A table of density and volume per atom for crystals that contain oxygen

I ran PBE calculations in the unnamed code for 8 crystals that contain oxygen, and the table below gives the density and volume per atom that came out of them. The mean atomic mass follows from the formula of each crystal and is not one of the calculated results.

```
crystal,mean atomic mass (u),density (g/cm³),volume per atom (Å³)
Li3O2 (Pn-3m),10.56,1.9,9.5
Al2O3 (Pbcn),20.39,4.0,8.6
Mg3ZnO4 (P4/mmm),25.29,4.3,9.8
ZnO4 (Pm-3m),25.88,4.7,9.2
Ga3FeO6 (R3),36.10,5.9,10.2
TeO4 (P4mm),38.32,5.5,11.6
SnO3 (Cu3Au type),41.68,6.9,10.0
W3O (Pm-3n),141.88,16.2,14.6
```

Of all the crystals in the table, W3O has the highest density, at 16.2 g/cm³, while Li3O2 has the lowest, at 1.9 g/cm³. The mean atomic mass and the density broadly go together here, so that a higher mean atomic mass usually comes with a higher density. TeO4 and Ga3FeO6 go against the trend. With a mean atomic mass of 38.32 u, TeO4 lies above Ga3FeO6 at 36.10 u, while its density is lower, at 5.5 g/cm³ against 5.9 g/cm³. TeO4 is the less dense of the two even though its atoms are heavier, because they take up more room, 11.6 Å³ per atom against 10.2 Å³ for Ga3FeO6. Since density is the mean atomic mass divided by the volume per atom, this accounts for it entirely.

PBE usually gives volumes slightly larger than measured, and so densities that are slightly too low.